### Results for crystals that contain carbon: effective electron mass, volume per atom and effective hole mass

The table below lists effective electron mass, volume per atom and effective hole mass for 11 crystals that contain carbon, all calculated with PBE+D3(BJ) in VASP.

| crystal | structure | electron mass (mₑ) | volume per atom (Å³) | hole mass (mₑ) |
|---|---|---|---|---|
| SiGePb2C4 | P3m1 | 0.07 | 14.8 | 0.15 |
| SiC | zinc blende | 0.29 | 10.3 | 0.50 |
| NbBiC2 | R3m | 0.45 | 18.3 | 0.61 |
| As2CO5 | Imm2 | 0.49 | 11.6 | 1.71 |
| TaSbC2 | R3m | 0.50 | 18.1 | 0.55 |
| SiGe2CN4O2 | P1 | 0.58 | 11.2 | 1.62 |
| Li2Be2SeC | P4mm | 0.71 | 10.6 | 0.70 |
| Ti2CO2 | I-4m2 | 0.72 | 12.6 | 2.81 |
| Li2Be2CS | P4mm | 0.77 | 9.7 | 0.78 |
| K4PbCS | R3m | 1.81 | 34.9 | 4.96 |
| CuH4C5SN3 | P2_1 | 6.09 | 11.4 | 1.52 |

At one end of the effective electron mass range we find CuH4C5SN3 with 6.09 mₑ, and at the other end SiGePb2C4 with 0.07 mₑ. As a rule, crystals with a larger effective hole mass here also have a larger effective electron mass, though not every pair follows it.

Look at As2CO5 and Li2Be2SeC to see that the rule is not strict: As2CO5 has a larger effective hole mass (1.71 mₑ against 0.70 mₑ), but a smaller effective electron mass (0.49 mₑ against 0.71 mₑ). A mean effective electron mass of 2.89 mₑ holds for the 3 crystals that contain sulfur, while the rest average 0.48 mₑ.